**Calculated surface energy and band gap for films with (110) faces that contain tellurium**

I calculated the surface energy and band gap of 9 films with (110) faces that contain tellurium with PBEsol in VASP, and the results are in the table below.

| crystal | crystal structure | film | surface energy (J/m²) | band gap (eV) |
|---|---|---|---|---|
| AgInTe2(110) | I-42d | 4.5 Å | 0.27 | 1.56 |
| InPbTe2(110) | P4/mmm | 6.3 Å | 0.19 | 0.00 |
| CdTe(110) | zinc blende | 7.0 Å | 0.29 | 1.50 |
| InTe(110) | C2/m | 8.3 Å | 0.22 | 0.39 |
| ZnTe(110) | zinc blende | 6.4 Å | 0.36 | 1.43 |
| SrTe(110) | rock salt | 14.0 Å | 0.64 | 1.43 |
| ReTe2(110) | Pa-3 | 9.2 Å | 0.89 | 0.00 |
| WSnTe4(110) | Imma | 11.1 Å | 0.17 | 0.00 |
| InCuTe2(110) | I-42d | 6.5 Å | 0.35 | 0.26 |

Knowing the band gap of one of these crystals doesn't tell you much about its surface energy. The 4 crystals that contain indium have a mean surface energy of 0.26 J/m², the others one of 0.47 J/m².